We calculated the isotopically pure lattice thermal conductivity at 300 K, band gap and volume per atom for 12 crystals that contain antimony with PBEsol in VASP 6.6.1, and the results are listed below.

\begin{tabular}{lrrr}
\hline
crystal & lattice thermal conductivity at 300 K, single isotopes (W/(m K)) & band gap (eV) & volume per atom (Å³) \\
\hline
In3SbP2 (I-4m2) & 12 & 0.00 & 28.279 \\
YPtSb (half-Heusler) & 5 & 0.35 & 23.188 \\
AlIn3Sb4 (P3m1) & 9 & 0.00 & 33.248 \\
AlGa2Sb2P (P3m1) & 19 & 0.00 & 25.928 \\
Al4Sb2AsP (I-42m) & 29 & 0.58 & 25.273 \\
Ga3SbP2 (P3m1) & 21 & 0.00 & 22.749 \\
B4SbP3 (P-43m) & 186 & 0.80 & 12.977 \\
Al4Sb3P (P-43m) & 28 & 0.79 & 26.854 \\
ScPdSb (half-Heusler) & 14 & 0.29 & 20.776 \\
VRuSb (half-Heusler) & 16 & 0.16 & 17.759 \\
Ga3SbP2 (Imm2) & 27 & 0.64 & 22.593 \\
Al2GaSb2As (I-4m2) & 21 & 0.36 & 26.844 \\
\hline
\end{tabular}

Crystals with a larger band gap mostly have a higher isotopically pure lattice thermal conductivity at 300 K as well. YPtSb and AlGa2Sb2P go against this. With 0.35 eV, YPtSb has the larger band gap (for AlGa2Sb2P it is 0.00 eV), but the isotopically pure lattice thermal conductivity at 300 K of YPtSb, 5 W/(m K), is lower than that of AlGa2Sb2P, 19 W/(m K). One thing to know about PBEsol: its band gaps are usually too small compared with measurements.